This entry gives the calculated density of states near the Fermi level and work function for 11 films that contain tantalum, obtained with SCAN in GPAW. A separate method, PBEsol, supplies the relaxed crystal structures used here.

<table>
<tr><th>crystal</th><th>crystal structure</th><th>film</th><th>DOS within 0.2 eV of the Fermi level (states/eV per atom)</th><th>work function (eV)</th></tr>
<tr><td>TaNb(010)</td><td>–</td><td>14 Å, Nb at the surface</td><td>1.24</td><td>4.7</td></tr>
<tr><td>HfTa3Nb2(010)</td><td>–</td><td>14 Å, Hf at the surface</td><td>1.37</td><td>4.6</td></tr>
<tr><td>ZrTa2C3(10-10)</td><td>P-3m1</td><td>5.5 Å</td><td>0.47</td><td>4.6</td></tr>
<tr><td>TaAl(110)</td><td>P4/mmm</td><td>11.9 Å</td><td>0.53</td><td>4.2</td></tr>
<tr><td>TaP(11-20)</td><td>WC type</td><td>9.9 Å</td><td>0.38</td><td>4.2</td></tr>
<tr><td>TiTaC2(001)</td><td>–</td><td>9 Å, Ti at the surface</td><td>0.26</td><td>4.0</td></tr>
<tr><td>TaMo4(0001)</td><td>R-3m</td><td>13.7 Å</td><td>0.64</td><td>4.0</td></tr>
<tr><td>Ti2TaSi3(010)</td><td>–</td><td>12 Å, Ta at the surface</td><td>0.61</td><td>3.9</td></tr>
<tr><td>Ta2W3Si10(110)</td><td>–</td><td>11 Å, Ta at the surface</td><td>0.46</td><td>3.8</td></tr>
<tr><td>TaC(001)</td><td>–</td><td>9 Å, Ta at the surface</td><td>0.29</td><td>3.5</td></tr>
<tr><td>ZrTaC2(001)</td><td>–</td><td>9 Å, Zr at the surface</td><td>0.23</td><td>3.1</td></tr>
</table>

The table places TaNb(010) at the top in work function with 4.7 eV and ZrTaC2(001) at the bottom with 3.1 eV. A higher density of states near the Fermi level generally goes along with a larger work function in this table, although the trend is not strict. Ti2TaSi3(010) runs against this trend. Its density of states near the Fermi level is higher than that of TaP(11-20) (0.61 states/eV per atom against 0.38 states/eV per atom), yet its work function is smaller (3.9 eV against 4.2 eV).